Crystals of space group P4/mmm: volume per atom and maximum zone-centre phonon frequency without LO shift

Collected here are 10 crystals of space group P4/mmm together with their volume per atom and maximum zone-centre phonon frequency without LO shift, as calculated in UPET 0.3.1 with PET-MAD-S 1.6.

\begin{tabular}{lrr}
\hline
crystal & volume per atom (Å³) & max. phonon at Γ, no LO shift (cm⁻¹) \\
\hline
W2SO9 & 12.4 & 1018.80 \\
VMoC2 & 9.7 & 562.44 \\
YGaN2 & 12.5 & 559.30 \\
NbMoC2 & 10.9 & 472.65 \\
Rb2CdPbF6 & 19.7 & 434.11 \\
Cs2CuBiF6 & 19.3 & 378.46 \\
HfCrFe2 & 13.0 & 290.33 \\
Y2PCl3 & 27.1 & 250.94 \\
InCuAu2 & 17.0 & 154.34 \\
Rb2CdPbI6 & 46.6 & 133.96 \\
\hline
\end{tabular}

The maximum zone-centre phonon frequency without LO shift and the volume per atom largely run against each other: a higher maximum zone-centre phonon frequency without LO shift usually comes with a smaller volume per atom. One exception is Rb2CdPbF6, which has a higher maximum zone-centre phonon frequency without LO shift than HfCrFe2 (434.11 cm⁻¹ against 290.33 cm⁻¹) but a larger volume per atom (19.7 Å³ against 13.0 Å³).